## Calculated volume per atom, maximum zone-centre phonon frequency without LO shift and minimum optical phonon frequency for crystals of four elements

The volume per atom, maximum zone-centre phonon frequency without LO shift and minimum optical phonon frequency of 14 crystals of four elements were computed in UPET 0.3.1 at the PET-OMat-S level and are listed here.

```
crystal             volume per atom (Å³)  max. phonon at Γ, no LO shift (cm⁻¹)  min. optical phonon at Γ (cm⁻¹)
Sc4AlGa3N8 (P3m1)                 13.042                                716.64                            54.67
Mg3Cd3Te5Se (Cm)                  34.041                                271.51                            27.68
Ba2MgTeO6 (Fm-3m)                 13.990                                677.19                           118.01
Ta2Mo2Si7Ge (Imm2)                14.373                                374.53                           130.56
CsAgMoS4 (F-43m)                  44.920                                482.69                           -73.00
TaNb3AsP3 (Cm)                    16.527                                405.21                           133.51
BeCdTeSe (P3m1)                   26.214                                489.86                            52.83
Ti2CrNiO6 (R3)                    10.685                                667.99                          -123.68
LaLuAl2O6 (I-42m)                 10.590                                743.14                          -161.62
InAuSeS (R3m)                     21.424                                202.14                           -53.18
NaTaSO2 (P4/mmm)                  15.588                                484.35                          -144.63
Cd2SnSe2S (I4mm)                  24.246                                206.40                           -35.29
Ca2HfPbO6 (I4/m)                  13.806                                746.50                          -180.34
MgCuMo2O8 (P2)                    11.163                                795.18                           101.89
```

Of all entries, MgCuMo2O8 reaches the highest maximum zone-centre phonon frequency without LO shift (795.18 cm⁻¹) and InAuSeS the lowest (202.14 cm⁻¹). Where the maximum zone-centre phonon frequency without LO shift is higher, the volume per atom is usually smaller. The tendency fails for CsAgMoS4 and InAuSeS. Although CsAgMoS4 has the higher maximum zone-centre phonon frequency without LO shift, 482.69 cm⁻¹ against 202.14 cm⁻¹, its volume per atom of 44.920 Å³ is larger than the 21.424 Å³ of InAuSeS. Another case runs against the trend. BeCdTeSe has a higher maximum zone-centre phonon frequency without LO shift than Ta2Mo2Si7Ge, 489.86 cm⁻¹ against 374.53 cm⁻¹, but its volume per atom of 26.214 Å³ is larger than the 14.373 Å³ of Ta2Mo2Si7Ge. CsAgMoS4 and NaTaSO2 match closely in maximum zone-centre phonon frequency without LO shift (482.69 cm⁻¹, 484.35 cm⁻¹) yet not in volume per atom (44.920 Å³, 15.588 Å³). Of the crystals listed, 4 contain selenium. Their mean maximum zone-centre phonon frequency without LO shift is 292.48 cm⁻¹, while that of the others is 609.34 cm⁻¹.

In the phonon frequency table, a negative entry stands for an imaginary frequency, which means the structure is not stable as given. These calculations say nothing about whether each crystal can be made, and some of them exist only on paper.